Using PBE in VASP, we calculated the electron affinity, minimum direct gap and ionisation energy of 13 films with (110) faces that contain phosphorus, and the results are collected in the table below.

```
crystal           crystal structure                     film  electron affinity (eV)  minimum direct gap (eV)  ionisation energy (eV)
GaP(110)                zinc blende                   11.7 Å                    4.12                     1.75                    5.33
AlP(110)                zinc blende                   17.5 Å                    4.52                     1.57                    5.70
Al3As2P(110)                      –   12 Å, P at the surface                    4.34                     1.55                    5.39
BP(110)                 zinc blende                   20.9 Å                    5.11                     1.43                    5.47
LiZnP(110)                        –  14 Å, Li at the surface                    2.99                     1.34                    4.12
K3GaP2(110)                    C2/c                   14.6 Å                    2.30                     1.22                    3.45
ZnSiP2(110)                   I-42d                    9.6 Å                    4.57                     1.14                    5.58
SrCa2BiP(110)                P4/mmm                    6.1 Å                    3.27                     0.89                    3.82
Ga3SbP2(110)                      –  12 Å, Sb at the surface                    3.83                     0.65                    4.09
In2SbP(110)                       –   8 Å, Sb at the surface                    3.64                     0.64                    4.28
Li5Zn7Ag2P7(110)                  –  14 Å, Ag at the surface                    3.96                     0.57                    4.53
Ge6P2N4O3(110)                    –    9 Å, P at the surface                    4.97                     0.55                    5.51
Ba3ZnP2S(110)                P4/mmm                   16.5 Å                    2.95                     0.38                    3.33
```

No crystal in the table has an electron affinity above that of BP(110), which comes to 5.11 eV, and none falls below that of K3GaP2(110), at 2.30 eV. The ionisation energy and the electron affinity move together for most of these crystals, a higher ionisation energy generally coming with a larger electron affinity. The trend is not without exceptions. The ionisation energy of AlP(110) is higher than that of BP(110), 5.70 eV compared with 5.47 eV, but the electron affinity of AlP(110) is smaller: 4.52 eV against 5.11 eV.